# Crystals with the cubic Laves structure: entropy at 298 K, elastic constant C11 and elastic constant C12

Listed below are the entropy at 298 K, elastic constant C11 and elastic constant C12 of 15 crystals with the cubic Laves structure. The numbers come from calculations with PBEsol as the method and VASP 6.6.1 as the code.

```json
[
  {"crystal": "YAl2", "entropy at 298 K (J/(K·mol of atoms))": 28.11, "C11 (GPa)": 182.3, "C12 (GPa)": 35},
  {"crystal": "CaAl2", "entropy at 298 K (J/(K·mol of atoms))": 28.42, "C11 (GPa)": 118.0, "C12 (GPa)": 30},
  {"crystal": "ZrMo2", "entropy at 298 K (J/(K·mol of atoms))": 31.25, "C11 (GPa)": 271.1, "C12 (GPa)": 169},
  {"crystal": "LuNi2", "entropy at 298 K (J/(K·mol of atoms))": 34.98, "C11 (GPa)": 203.8, "C12 (GPa)": 115},
  {"crystal": "HfW2", "entropy at 298 K (J/(K·mol of atoms))": 35.69, "C11 (GPa)": 350.0, "C12 (GPa)": 180},
  {"crystal": "Cu2Pt", "entropy at 298 K (J/(K·mol of atoms))": 36.49, "C11 (GPa)": 277.5, "C12 (GPa)": 174},
  {"crystal": "CaPd2", "entropy at 298 K (J/(K·mol of atoms))": 36.91, "C11 (GPa)": 153.8, "C12 (GPa)": 87},
  {"crystal": "LiPt2", "entropy at 298 K (J/(K·mol of atoms))": 36.97, "C11 (GPa)": 226.4, "C12 (GPa)": 119},
  {"crystal": "LuRh2", "entropy at 298 K (J/(K·mol of atoms))": 38.47, "C11 (GPa)": 262.0, "C12 (GPa)": 145},
  {"crystal": "LaNi2", "entropy at 298 K (J/(K·mol of atoms))": 38.97, "C11 (GPa)": 155.2, "C12 (GPa)": 98},
  {"crystal": "CaIr2", "entropy at 298 K (J/(K·mol of atoms))": 39.29, "C11 (GPa)": 255.0, "C12 (GPa)": 152},
  {"crystal": "SrPd2", "entropy at 298 K (J/(K·mol of atoms))": 40.35, "C11 (GPa)": 135.6, "C12 (GPa)": 77},
  {"crystal": "BaPd2", "entropy at 298 K (J/(K·mol of atoms))": 43.23, "C11 (GPa)": 118.7, "C12 (GPa)": 76},
  {"crystal": "SrIr2", "entropy at 298 K (J/(K·mol of atoms))": 43.52, "C11 (GPa)": 234.1, "C12 (GPa)": 135},
  {"crystal": "LaPt2", "entropy at 298 K (J/(K·mol of atoms))": 44.00, "C11 (GPa)": 240.1, "C12 (GPa)": 129}
]
```

For this set of crystals, knowing the entropy at 298 K says little about the elastic constant C12.